For 11 crystals of four elements, the table gives band gaps as calculated with mBJ in VASP 6.6.1. Before these calculations, all structures had been relaxed with PBEsol. The formula alone fixes the mean atomic mass, so it is not a result of the calculations.

\begin{tabular}{lrrr}
\hline
crystal & structure & band gap (eV) & mean atomic mass (u) \\
\hline
Rb3KHg2O4 & Amm2 & 3.69 & 76 \\
Sr2ScTaO6 & Amm2 & 2.64 & 50 \\
MgZn2CdO4 & P2/m & 2.42 & 41 \\
ZrTiPb2O6 & Imm2 & 3.01 & 65 \\
ZrSnPb2O6 & P4mm & 3.27 & 72 \\
Mg2SeSO8 & Amm2 & 6.03 & 24 \\
Zn2Al3GaO8 & R-3m & 5.47 & 29 \\
Sc2AlGaO6 & P-6m2 & 5.25 & 28 \\
MgCdSn2O4 & Pm & 1.40 & 55 \\
AlGa2In4As7 & C2 & 1.07 & 82 \\
Ga2CuAgSe4 & I-4 & 1.03 & 78 \\
\hline
\end{tabular}

The band gap mostly falls as the mean atomic mass rises: a higher mean atomic mass tends to mean a smaller band gap. Rb3KHg2O4 and MgZn2CdO4 run against this: Rb3KHg2O4 has the higher mean atomic mass (76 u against 41 u), yet its band gap is larger (3.69 eV against 2.42 eV). Of all entries, Mg2SeSO8 has the largest band gap (6.03 eV) and Ga2CuAgSe4 the smallest (1.03 eV).